Using PBE as implemented in VASP, we computed the volume per atom and density of 12 crystals that contain phosphorus, and the table shows them side by side. The mean atomic mass column is read off the formula, not computed in the runs. Densities from PBE are usually slightly too low, because the calculated volumes are slightly larger than measured.

| crystal | structure | volume per atom (Å³) | density (g/cm³) | mean atomic mass (u) |
|---|---|---|---|---|
| Si7P | Cmm2 | 19.92 | 2.37 | 28 |
| P2S | P4_2/nmc | 16.98 | 3.06 | 31 |
| P5C | P-62m | 14.00 | 3.30 | 28 |
| KCd2P2 | Fmmm | 24.90 | 4.35 | 65 |
| GaBPN | P4/mmm | 11.27 | 4.62 | 31 |
| MoP3 | Cu3Au type | 14.29 | 5.49 | 47 |
| Ge5P | P-62m | 18.52 | 5.89 | 66 |
| NbCuP2 | P-6m2 | 15.26 | 5.94 | 55 |
| Cd2P | antifluorite | 23.67 | 5.98 | 85 |
| CoOsP3 | Pm | 15.11 | 7.52 | 68 |
| ReP2 | CdI2 type | 14.18 | 9.69 | 83 |
| ReP | NiAs type | 15.48 | 11.65 | 109 |

Across the table, volumes per atom run from 11.27 Å³ for GaBPN to 24.90 Å³ for KCd2P2. In this table, mean atomic mass and volume per atom show no clear relation. Compare KCd2P2 and Ge5P: nearly equal in mean atomic mass (65 u and 66 u), they differ clearly in volume per atom (24.90 Å³ and 18.52 Å³).